Defect formation energy, outward shift of the neighbours and maximum shift of a host atom of nitrogen vacancies in crystals that contain nitrogen

I run PET-OMat-S calculations in UPET for 15 nitrogen vacancies in crystals that contain nitrogen, and the table shows the resulting defect formation energy, outward shift of the neighbours and maximum shift of a host atom.

```
crystal	crystal structure	defect	defect formation energy (eV)	mean outward shift of neighbours (Å)	max. shift of a host atom (Å)
TiVCN	P4/mmm	N vacancy, cell of 31 atoms	2.1	0.075	0.12
Sc3TiN4	Pm-3m	N vacancy (next to 6 Sc), cell of 31 atoms	3.7	0.066	0.07
TaNb4N5	P-6m2	N vacancy (site 3 of 3), cell of 39 atoms	3.6	0.011	0.02
ZrHf2CN2	P3m1	N vacancy (next to 6 Hf), cell of 23 atoms	3.6	0.042	0.05
ScAlInN3	P3m1	N vacancy (next to 3 In and 3 Sc), cell of 23 atoms	2.4	-0.003	0.08
HfTiNb2N4	Pmm2	N vacancy (next to 2 Hf, 2 Nb and 2 Ti), cell of 31 atoms	2.7	0.023	0.06
ScInN2	R-3m	N vacancy, cell of 27 atoms	2.3	0.014	0.15
InAlN2	R3m	N vacancy (next to 3 Al and 1 In), cell of 27 atoms	2.9	0.085	0.32
Ga3AlN4	P3m1	N vacancy (site 2 of 4), +3% biaxial strain in the (0001) plane, cell of 31 atoms	2.9	-0.016	0.02
GaAlN2	P-4m2	N vacancy (next to 4 Ga), cell of 31 atoms	2.6	-0.051	0.05
TiNbCN	R3m	N vacancy, cell of 27 atoms	1.6	0.057	0.09
CrN	I4/mmm	N vacancy, cell of 31 atoms	0.0	-0.023	0.03
Ti3WN4	P-3m1	N vacancy (next to 6 Ti), cell of 31 atoms	3.2	0.033	0.10
ScAlN2	P4/mmm	N vacancy (next to 4 Al and 2 Sc), cell of 63 atoms	3.2	0.077	0.13
TaNbN2	Pmma	N vacancy (next to 4 Nb and 2 Ta), cell of 31 atoms	2.0	-0.018	0.04
```

Of the crystals in the table, 3 contain indium. Their mean maximum shift of a host atom is 0.18 Å, against 0.07 Å for the others. On the whole, the maximum shift of a host atom rises with the outward shift of the neighbours: where the outward shift of the neighbours is larger, the maximum shift of a host atom tends to be larger too. The N vacancy in Sc3TiN4 and the N vacancy in ScInN2 go against this: the N vacancy in Sc3TiN4 has the larger outward shift of the neighbours (0.066 Å against 0.014 Å), yet its maximum shift of a host atom is smaller, 0.07 Å against 0.15 Å. One more counterexample involves the N vacancy in GaAlN2 and the N vacancy in TaNb4N5. For the N vacancy in GaAlN2 the outward shift of the neighbours is -0.051 Å, and for the N vacancy in TaNb4N5 it is 0.011 Å, so the N vacancy in TaNb4N5 has the larger outward shift of the neighbours, but the maximum shift of a host atom of the N vacancy in TaNb4N5 (0.02 Å) is smaller than that of the N vacancy in GaAlN2 (0.05 Å). The defect energies are for neutral defects, with atoms exchanged with the pure elements.